## Crystals that contain zirconium: density, formation energy and effective electron mass

For 6 crystals that contain zirconium, the density, formation energy and effective electron mass were calculated with r2SCAN in VASP 6.6.1 and are given in the table.

| crystal | density (g/cm³) | formation energy (eV/atom) | electron mass (mₑ) |
|---|---|---|---|
| Sc2Zr2O7 (Fd-3m) | 4.79 | -3.59 | 0.71 |
| Ba3ZrTi2O9 (P4mm) | 6.08 | -3.50 | 0.71 |
| ZrAl2PbO6 (P4/mmm) | 7.32 | -2.82 | 0.75 |
| ZrHfTiGeO8 (Pm) | 3.91 | -3.06 | 1.70 |
| ZrTi2GeO8 (Pm) | 3.12 | -2.97 | 1.73 |
| ZrTi3Co4Sb4 (P-43m) | 7.69 | -0.69 | 1.91 |

A tendency is seen for the effective electron mass to be larger in crystals whose formation energy is higher. An exception is ZrAl2PbO6: its formation energy is higher than that of ZrHfTiGeO8 (-2.82 eV/atom against -3.06 eV/atom), yet its effective electron mass is smaller (0.75 mₑ against 1.70 mₑ).